Comparison of substitution energy and maximum gap near the Fermi level across point defects in crystals that contain tellurium

The following values of substitution energy and maximum gap near the Fermi level were computed for 15 point defects in crystals that contain tellurium. All calculations were performed with rVV10 in the unnamed plane-wave code.

```
crystal      crystal structure                      defect  substitution energy (eV)  max. gap near the Fermi level (eV)
WMo3Te6Se2                Imm2   P-doped, cell of 24 atoms                     0.909                               0.221
As2Te3                    R-3m   P-doped, cell of 35 atoms                     0.425                               0.236
SbAs3Te6                P2_1/m   S-doped, cell of 40 atoms                     0.959                               0.237
Ge2Sb4Te7Se                 Cm  Sn-doped, cell of 28 atoms                    -0.287                               0.242
WTe2                  P6_3/mmc  Cl-doped, cell of 24 atoms                    -0.302                               0.261
WMoTe3S                   P3m1  Bi-doped, cell of 24 atoms                     3.171                               0.311
WMo2Te4Se2               P-6m2   V-doped, cell of 36 atoms                    -0.595                               0.379
ScGe2SbTe5                P3m1  Ga-doped, cell of 36 atoms                    -0.140                               0.421
WMoTe2Se2                 P3m1   S-doped, cell of 36 atoms                    -0.538                               0.470
GeBi2Te4                  R-3m  Hg-doped, cell of 28 atoms                     0.945                               0.487
Sc2GeSb2Te7               P3m1   I-doped, cell of 36 atoms                    -0.347                               0.589
Ge2Sb2Te5                P-3m1  Hf-doped, cell of 36 atoms                    -1.106                               0.614
WMoTe4                      Cm   V-doped, cell of 36 atoms                    -0.590                               0.642
W3MoTeSe7                   Cm  Ta-doped, cell of 24 atoms                    -0.600                               0.770
Y2Ge2Te5                 P-3m1  Sn-doped, cell of 36 atoms                    -0.362                               0.858
```

If the crystals are compared pairwise, the one with the higher substitution energy mostly has the smaller maximum gap near the Fermi level. An exception to this is found in Hg-doped GeBi2Te4 and Cl-doped WTe2. The substitution energy of Hg-doped GeBi2Te4 is higher (0.945 eV against -0.302 eV), yet its maximum gap near the Fermi level is larger, at 0.487 eV compared with 0.261 eV. Of the crystals listed, Bi-doped WMoTe3S has the highest substitution energy (3.171 eV), while Hf-doped Ge2Sb2Te5 has the lowest substitution energy (-1.106 eV). If V-doped WMo2Te4Se2 is compared with V-doped WMoTe4, the values of substitution energy, -0.595 eV and -0.590 eV, are seen to be close, while those of maximum gap near the Fermi level, 0.379 eV and 0.642 eV, are not. The defects are neutral, and their energies are given for atoms exchanged with the pure elements.